## Data set: crystals that contain oxygen and their mean nearest-neighbour distance and density

This exercise uses calculated data for 11 crystals that contain oxygen. The table gives mean nearest-neighbour distance and density, obtained with PET-OMAD-S in UPET. One column is not a calculated result. The mean atomic mass follows from the formula of each crystal.

| crystal | structure | mean nearest-neighbour distance (Å) | density (g/cm³) | mean atomic mass (u) |
|---|---|---|---|---|
| SiGeO4 | P2 | 1.66 | 3.457 | 27 |
| GeO2 | P3_221 | 1.75 | 4.257 | 35 |
| CaZn3O4 | Amm2 | 1.98 | 4.609 | 38 |
| KNbO3 | P4mm | 2.10 | 4.658 | 36 |
| ScGaO3 | Cm | 1.94 | 4.850 | 33 |
| WGeO5 | I4mm | 1.81 | 4.950 | 48 |
| CaCu2O2 | I4_1/amd | 1.92 | 5.176 | 40 |
| HfNb3O8 | Pmmm | 2.03 | 6.811 | 49 |
| HfNbO4 | I-4m2 | 2.03 | 6.934 | 56 |
| BaSnO3 | cubic perovskite | 2.23 | 7.189 | 61 |
| NbBiO4 | P-4m2 | 2.13 | 8.315 | 61 |

For BaSnO3 the mean nearest-neighbour distance is 2.23 Å, the largest value in the table. For SiGeO4 it is 1.66 Å, the smallest value. There is a general trend between the density and the mean nearest-neighbour distance. It is not strict, but a higher density mostly means a larger mean nearest-neighbour distance. An example against the trend is WGeO5 compared with CaZn3O4. With 4.950 g/cm³ against 4.609 g/cm³, WGeO5 has the higher density. Its mean nearest-neighbour distance, however, is smaller: 1.81 Å against 1.98 Å. Next, compare CaCu2O2 with KNbO3. This comparison also goes against the tendency. The density is 5.176 g/cm³ for CaCu2O2 and 4.658 g/cm³ for KNbO3, so the density of CaCu2O2 is higher. The mean nearest-neighbour distance is 1.92 Å for CaCu2O2 and 2.10 Å for KNbO3. Thus the mean nearest-neighbour distance of CaCu2O2 is smaller than that of KNbO3.